# Volume per atom and density of crystals of two elements

For 8 crystals of two elements, the volume per atom and density were calculated with MEAM, using LAMMPS 22 Jul 2025. The results are given in the following table. The mean atomic mass required no calculation of the crystal and was obtained from the formula alone.

```
crystal  structure  mean atomic mass (u)  volume per atom (Å³)  density (g/cm³)
Si3C           R3m                  24.1                 15.28             2.62
Si7C            R3                  26.1                 15.60             2.78
Al2Ni         C2/c                  37.6                 13.31             4.68
Ti2Ni        P-3m1                  51.5                 14.98             5.71
Co7Ni2       P-31m                  58.9                 11.03             8.87
Ni3Cu       I4/mmm                  59.9                 11.13             8.94
Fe3Pd        Fm-3m                  68.5                 12.33             9.22
Ni4Pt3        C2/m                 117.1                 12.83            15.17
```

The density was highest for Ni4Pt3, at 15.17 g/cm³, and lowest for Si3C, at 2.62 g/cm³. Sorted by density, the crystals stood in exactly the same order as when sorted by mean atomic mass, without exception.